# Ionisation energy, electron affinity and band gap across films that contain silicon

The values below are calculated with PBEsol in CP2K and cover the ionisation energy, electron affinity and band gap of 8 films that contain silicon. The structures come from a prior relaxation with r2SCAN.

| crystal | crystal structure | film | ionisation energy (eV) | electron affinity (eV) | band gap (eV) |
|---|---|---|---|---|---|
| Si3Sn(11-20) | P3m1 | 4.0 Å, H-capped | 5.505 | 2.734 | 2.77 |
| CuSi2N3(110) | Cmc2_1 | 4.7 Å | 5.526 | 2.812 | 2.71 |
| HfSi2C3(110) | Cmc2_1 | 9.9 Å | 3.654 | 2.939 | 0.71 |
| HfSiC2(11-20) | R3m | 9.9 Å | 3.753 | 2.952 | 0.80 |
| SiGe2(001) | C2/c | 6.5 Å, H-capped | 4.279 | 3.161 | 1.12 |
| Sr2HfSiO6(110) | Fm-3m | 5.5 Å | 4.833 | 3.268 | 1.57 |
| SiSn(0001) | P-6m2 | 7.0 Å, H-capped | 4.478 | 4.005 | 0.47 |
| SiO2(001) | C2/c | 10.3 Å | 6.757 | 4.824 | 1.93 |

In most cases, the crystal with the higher ionisation energy also has the larger band gap. SiSn(0001) departs from this trend: its ionisation energy is higher than that of HfSiC2(11-20) (4.478 eV against 3.753 eV), yet its band gap is smaller (0.47 eV against 0.80 eV). With 2.77 eV, Si3Sn(11-20) tops the table in band gap, and SiSn(0001) comes last with 0.47 eV. The mean band gap is 1.03 eV among the 3 crystals that contain hafnium and 1.80 eV among the others.